Calculated values of mean nearest-neighbour distance and surface energy across films with (0001) faces

We compute the mean nearest-neighbour distance and surface energy of 7 films with (0001) faces with MEAM, using LAMMPS, and collect the results in the table below.

```
crystal       crystal structure    film  mean nearest-neighbour distance (Å)  surface energy (J/m²)
Al3Ni2(0001)              P-3m1  14.8 Å                               2.4423                  1.173
Cu(0001)                    hcp  22.7 Å                               2.5377                  1.152
Ir(0001)                    hcp  15.6 Å                               2.7108                  2.751
Pd(0001)                    hcp  13.7 Å                               2.7405                  1.385
Ag(0001)                   R-3m  21.0 Å                               2.8599                  0.823
Li(0001)                    hcp   7.6 Å                               3.0200                  0.370
Pb(0001)                    hcp  14.9 Å                               3.4332                  0.354
```

The table spans surface energy values between 0.354 J/m², for Pb(0001), and 2.751 J/m², for Ir(0001). A larger mean nearest-neighbour distance mostly goes with a lower surface energy in this set.

Ir(0001) and Al3Ni2(0001) illustrate a departure: the mean nearest-neighbour distance is 2.7108 Å for Ir(0001) and 2.4423 Å for Al3Ni2(0001), but the surface energy of Ir(0001) (2.751 J/m²) is higher than that of Al3Ni2(0001) (1.173 J/m²). Pd(0001) and Cu(0001) form another exception. Pd(0001) has the larger mean nearest-neighbour distance (2.7405 Å versus 2.5377 Å), yet its surface energy is higher (1.385 J/m² versus 1.152 J/m²).